### Results for films that contain arsenic: surface energy and mean nearest-neighbour distance

The table lists surface energy and mean nearest-neighbour distance for 18 films that contain arsenic, calculated with PET-OMat-S in UPET.

```
crystal             crystal structure    film  surface energy (J/m²)  mean nearest-neighbour distance (Å)
CoAs2O6(11-20)                  P-31m   4.8 Å                  0.974                               1.7983
AlGaBAs3(11-20)                  P3m1   5.8 Å                  0.451                               2.2246
AlGa4AsP4(100)                   Imm2   5.8 Å                  0.768                               2.3770
Ga5As3P2(11-20)                   R3m   6.0 Å                  0.641                               2.4097
In4As2PN(11-20)                   R3m  10.2 Å                  0.304                               2.4465
Ga4InAs5(11-20)                   R3m   4.1 Å                  0.406                               2.4523
Ga5SbAs2P2(100)                 I-4m2   6.0 Å                  0.592                               2.4530
Mn2As(100)                     P4/nmm   8.9 Å                  1.279                               2.4597
Al2Ga3As5(11-20)                  R3m   8.0 Å                  0.608                               2.4640
GaAs(11-20)                  wurtzite   6.0 Å                  0.516                               2.4681
AlGa2In2As5(11-20)                R3m   4.1 Å                  0.409                               2.4743
SrFe2As2(101)                  I4/mmm  11.3 Å                  0.906                               2.5009
Al3SbAs2(010)                    Imm2  12.4 Å                  0.711                               2.5078
BaNi2As2(101)                  I4/mmm  11.6 Å                  0.506                               2.5140
Mo5As4(110)                      I4/m  20.5 Å                  0.838                               2.5292
SrCoAgAs2(100)                 P4/nmm   8.7 Å                  0.735                               2.5870
GaInSbAs(11-20)                   R3m   8.8 Å                  0.292                               2.6036
Ga2In3Sb4As(11-20)                R3m   9.0 Å                  0.366                               2.6947
```

In this set of crystals, mean nearest-neighbour distance shows no clear dependence on surface energy. Mean nearest-neighbour distance ranges from 1.7983 Å for CoAs2O6(11-20) to 2.6947 Å for Ga2In3Sb4As(11-20).